Data memo: minimum direct gap, density and mean nearest-neighbour distance of crystals that contain caesium

The table lists the minimum direct gap, density and mean nearest-neighbour distance of 8 crystals that contain caesium, calculated with PBE+D3(BJ) in ABINIT 10.8.3.

```json
[
  {"crystal": "CsClO3 (R3m)", "minimum direct gap (eV)": 5.3, "density (g/cm³)": 3.56, "mean nearest-neighbour distance (Å)": 1.85},
  {"crystal": "Cs2SiF6 (Fm-3m)", "minimum direct gap (eV)": 7.0, "density (g/cm³)": 3.75, "mean nearest-neighbour distance (Å)": 2.05},
  {"crystal": "Cs2GeF6 (Fm-3m)", "minimum direct gap (eV)": 6.1, "density (g/cm³)": 4.01, "mean nearest-neighbour distance (Å)": 2.15},
  {"crystal": "Cs2PbF6 (Fm-3m)", "minimum direct gap (eV)": 3.7, "density (g/cm³)": 4.76, "mean nearest-neighbour distance (Å)": 2.37},
  {"crystal": "Cs2SnBr6 (Fm-3m)", "minimum direct gap (eV)": 1.2, "density (g/cm³)": 4.44, "mean nearest-neighbour distance (Å)": 2.92},
  {"crystal": "CsCl (CsCl type)", "minimum direct gap (eV)": 5.3, "density (g/cm³)": 3.93, "mean nearest-neighbour distance (Å)": 3.59},
  {"crystal": "CsAu (CsCl type)", "minimum direct gap (eV)": 1.5, "density (g/cm³)": 7.22, "mean nearest-neighbour distance (Å)": 3.67},
  {"crystal": "CsBr (CsCl type)", "minimum direct gap (eV)": 4.5, "density (g/cm³)": 4.41, "mean nearest-neighbour distance (Å)": 3.73}
]
```

The minimum direct gap ranges from 1.2 eV for Cs2SnBr6 to 7.0 eV for Cs2SiF6. Crystals with a higher density mostly have a smaller minimum direct gap. The tendency does not hold for Cs2GeF6 and CsClO3. Although Cs2GeF6 has the higher density, 4.01 g/cm³ against 3.56 g/cm³, its minimum direct gap of 6.1 eV is larger than the 5.3 eV of CsClO3. For the 3 crystals that contain fluorine, the mean minimum direct gap is 5.6 eV, compared with 3.6 eV for the others. With a density of 4.44 g/cm³ for Cs2SnBr6 and 4.41 g/cm³ for CsBr, the two are almost equal in density. Their minimum direct gap, at 1.2 eV and 4.5 eV, is not.